## Calculated density of states near the Fermi level, mean nearest-neighbour distance and density of crystals of two elements

This table collects calculated density of states near the Fermi level, mean nearest-neighbour distance and density for 16 crystals of two elements, obtained with r2SCAN as implemented in VASP. Unlike the other columns, the mean atomic mass follows from the formula alone and was not calculated.

```
crystal,structure,DOS within 0.2 eV of the Fermi level (states/eV per atom),mean atomic mass (u),mean nearest-neighbour distance (Å),density (g/cm³)
TiAl2,Pmmn,0.633,34,2.80,3.444
BiSb,P4/mmm,0.552,165,3.17,8.544
Al3Ni2,R-3m,0.591,40,2.48,4.962
Pd2Ge,P6_3/mmc,0.482,95,2.59,10.563
TaSi2,P6_222,0.328,79,2.57,9.094
VS2,rutile,0.808,38,2.29,3.670
ZrCo3,Cu3Au type,0.994,67,2.63,8.624
WSe2,P4_2/mnm,0.644,114,2.50,8.822
RhRu2,C2/m,0.938,102,2.63,12.403
Li5In4,P-3m1,0.156,55,2.88,4.757
Hf3Ga2,P4/mbm,0.997,135,2.68,11.781
Pt2Ge,P6_3/mmc,0.443,154,2.56,16.307
NbP,WC type,0.218,62,2.54,6.433
TiSe,WC type,0.198,63,2.60,6.141
NbW3,Ama2,0.628,161,2.62,16.066
LaCo5,P6/mmm,1.308,72,2.52,8.205
```

No clear connection between density of states near the Fermi level and density appears in these data. For density of states near the Fermi level, the extremes are LaCo5 with 1.308 states/eV per atom and Li5In4 with 0.156 states/eV per atom.